The following table reports calculated values of the Debye temperature, Poisson's ratio, longitudinal speed of sound and Young's modulus for 12 crystals of space group Pmc2_1, obtained at the MACE-MPA-0 level in MACE.

| crystal | elastic Debye temperature (K) | Poisson's ratio | longitudinal speed of sound (km/s) | Young's modulus (GPa) |
|---|---|---|---|---|
| FeMoB2 | 650.69 | 0.2770 | 7.43 | 337 |
| Ti2NiPdSi2 | 491.12 | 0.2847 | 6.51 | 204 |
| BaSc2HfO6 | 436.75 | 0.3175 | 5.96 | 160 |
| ScNbP2 | 433.44 | 0.3225 | 6.37 | 148 |
| AlCdNO | 421.19 | 0.3312 | 5.92 | 126 |
| NiRuGe2 | 386.43 | 0.2794 | 5.12 | 181 |
| VPt2Si3 | 376.69 | 0.3072 | 5.23 | 200 |
| NiIrGe2 | 321.08 | 0.3159 | 4.56 | 164 |
| HfVO4 | 294.14 | 0.4031 | 5.77 | 65 |
| ScTaGa2Ag2 | 267.06 | 0.3503 | 4.34 | 106 |
| MgZnSe2 | 249.50 | 0.3246 | 4.32 | 52 |
| HfWO5 | 238.28 | 0.2498 | 3.27 | 52 |

On the whole, the Debye temperature and the Young's modulus rise together: where the Debye temperature is higher, the Young's modulus is usually higher too. A counterexample is provided by BaSc2HfO6, whose Debye temperature is higher than that of VPt2Si3 (436.75 K against 376.69 K) while its Young's modulus is lower (160 GPa against 200 GPa).